Crystals that contain barium compared by mean nearest-neighbour distance and Grüneisen parameter

This table holds calculated values of mean nearest-neighbour distance and Grüneisen parameter for 14 crystals that contain barium. The calculations used PET-OMAD-S and were run in UPET 0.3.1.

```
crystal	structure	mean nearest-neighbour distance (Å)	Grüneisen parameter at 300 K
BaF2	fluorite	2.666	1.919
BaAgSF	P4/nmm	2.628	1.815
BaSe3	P-42_1m	2.635	1.660
BaGaGeH	P3m1	2.141	1.647
BaAgAs	P-6m2	2.902	1.605
BaSrCu4O4	I-4m2	1.967	1.592
BaMo2PbO8	I-4	1.925	1.542
BaLiAs	P-6m2	2.874	1.529
BaSrTe2	P4/mmm	3.397	1.390
Ba2AlGaSi2H2	Cm	2.132	1.363
BaGaSnH	P3m1	2.203	1.302
BaMoO4	I4_1/a	1.934	1.271
BaLiBi	P6_3/mmc	3.131	0.732
BaLi	CsCl type	3.748	0.406
```

At the top of the mean nearest-neighbour distance range stands BaLi with 3.748 Å. At the bottom stands BaMo2PbO8 with 1.925 Å. Across the table, the Grüneisen parameter and the mean nearest-neighbour distance vary without a clear connection. A similar Grüneisen parameter does not guarantee a similar mean nearest-neighbour distance. BaSrTe2 and Ba2AlGaSi2H2 have Grüneisen parameters of 1.390 and 1.363 but mean nearest-neighbour distances of 3.397 Å and 2.132 Å.